## Calculated volume per atom and shortest interatomic distance of crystals of the CdI2 type

For 8 crystals of the CdI2 type, the table gives the volume per atom and shortest interatomic distance obtained from PBEsol calculations in the unnamed code.

\begin{tabular}{lrr}
\hline
crystal & volume per atom (Å³) & shortest distance (Å) \\
\hline
PbI2 & 38.4 & 3.184 \\
HfO2 & 13.4 & 2.089 \\
TaO2 & 12.0 & 2.061 \\
CdI2 & 32.6 & 2.946 \\
MgBr2 & 27.8 & 2.646 \\
MgH2 & 10.2 & 1.956 \\
CeO2 & 15.9 & 2.245 \\
SiO2 & 9.3 & 1.791 \\
\hline
\end{tabular}

Sorted by volume per atom, the crystals stand in exactly the same order as when sorted by shortest interatomic distance. The largest shortest interatomic distance in the table belongs to PbI2 (3.184 Å), the smallest to SiO2 (1.791 Å).